## Calculated surface energy and band gap of films that contain gallium

This table holds 11 films that contain gallium. The surface energy and band gap shown for each were calculated with PBE in CP2K.

```
crystal	crystal structure	film	surface energy (J/m²)	band gap (eV)
GaIr(110)	CsCl type	8.7 Å	1.139	0.00
ScTaGa2Si2(100)	C2	8.9 Å	1.072	0.00
MnGaNi2(100)	I4/mmm	5.7 Å	1.764	0.00
GaAlAs2(11-20)	R3m	6.1 Å	0.686	0.35
AlGa2In2P5(11-20)	R3m	6.0 Å	0.707	0.66
GaInAsP(11-20)	R3m	8.3 Å	0.437	1.17
Ga5AsP4(11-20)	R3m	7.9 Å	0.689	1.26
LiGaSe2(11-20)	R3m	8.1 Å	0.202	1.33
AlGaInP3(010)	Cm	8.0 Å	0.724	1.48
GaInSbP(11-20)	R3m	4.3 Å	0.223	1.56
Ga2InAs2P(11-20)	P3m1	4.1 Å	0.390	1.68
```

A larger band gap tends to come with a lower surface energy here, although the pattern is not strict. There are exceptions, such as AlGaInP3(010) and GaAlAs2(11-20): AlGaInP3(010) has the larger band gap (1.48 eV against 0.35 eV), yet its surface energy is higher (0.724 J/m² against 0.686 J/m²).